**Mean nearest-neighbour distance and surface energy of films with (100) faces**

The mean nearest-neighbour distance and surface energy of 16 films with (100) faces are shown below. They were computed with MACE at the MACE-MPA-0 level.

\begin{tabular}{lrrrr}
\hline
crystal & crystal structure & film & mean nearest-neighbour distance (Å) & surface energy (J/m²) \\
\hline
In3SbTe2(100) & Immm & 8.6 Å & 2.9514 & 0.21 \\
VPt4Mo(100) & C2/m & 8.4 Å & 2.7092 & 2.12 \\
MoGe2(100) & Pnma & 6.3 Å & 2.6207 & 1.52 \\
Cu3Sb(100) & Pmmn & 8.6 Å & 2.6101 & 0.75 \\
NiCu2Sn(100) & Pmmn & 8.6 Å & 2.5934 & 0.93 \\
NbSiAs(100) & P4/nmm & 7.0 Å & 2.5756 & 1.86 \\
Zn5TeSe4(100) & I-4m2 & 6.2 Å & 2.4615 & 0.30 \\
CoCu(100) & C2/m & 8.2 Å & 2.4069 & 1.57 \\
In2CuAgS4(100) & I-4 & 8.4 Å & 2.3538 & 0.74 \\
FeSe2(100) & Pnnm & 9.4 Å & 2.2896 & 1.16 \\
Sr4CoCuN4(100) & C2/m & 12.4 Å & 2.1090 & 0.58 \\
ThFe2SiC(100) & Cmcm & 5.8 Å & 2.0696 & 1.88 \\
Sr2TiSnO6(100) & I4/m & 8.5 Å & 2.0588 & 1.01 \\
HfTiN(100) & Pmn2\_1 & 6.3 Å & 2.0577 & 2.16 \\
HfSnO4(100) & P-42\_1m & 4.8 Å & 1.9954 & 1.07 \\
Ta2ZnO6(100) & P4\_2/mnm & 7.1 Å & 1.9250 & 0.84 \\
\hline
\end{tabular}

The mean nearest-neighbour distance of In3SbTe2(100) is 2.9514 Å. This is the largest value in the table. The mean nearest-neighbour distance of Ta2ZnO6(100) is the smallest, at 1.9250 Å. No clear link between the mean nearest-neighbour distance and the surface energy appears in these data.